In this experiment 13 crystals that contain lead were calculated with PBEsol in CP2K, and their band gap and effective electron mass are set out below. The crystal structures had been relaxed beforehand with r2SCAN.

```
crystal    structure  band gap (eV)  electron mass (mₑ)
Ag2PbO2     I4_1/amd          0.787                 0.3
ZnPb3SeS3         Pm          0.813                 0.6
BaHf2PbO6       Amm2          3.737                 0.9
Pb2SO5          C2/m          3.012                 0.6
Sr2ZrPbO6       I4/m          2.466                 0.4
BaSn2PbO6       Amm2          0.941                 0.2
ZrPbBi2O6       Pmm2          0.868                 0.6
TaInPb2O6       I4/m          2.171                 0.3
BaSn2PbO6       Pmm2          0.798                 0.2
TiAl2PbO6      I-42m          0.752                 1.4
WPbO5             Pm          0.894                 0.5
LiScPb2O6      P-31m          1.494                 0.3
TaPb2BiO6       Amm2          1.559                 0.5
```

No clear relation between the effective electron mass and the band gap appears in this table. No crystal in the table exceeds BaHf2PbO6 in band gap (3.737 eV), and none falls below TiAl2PbO6 (0.752 eV).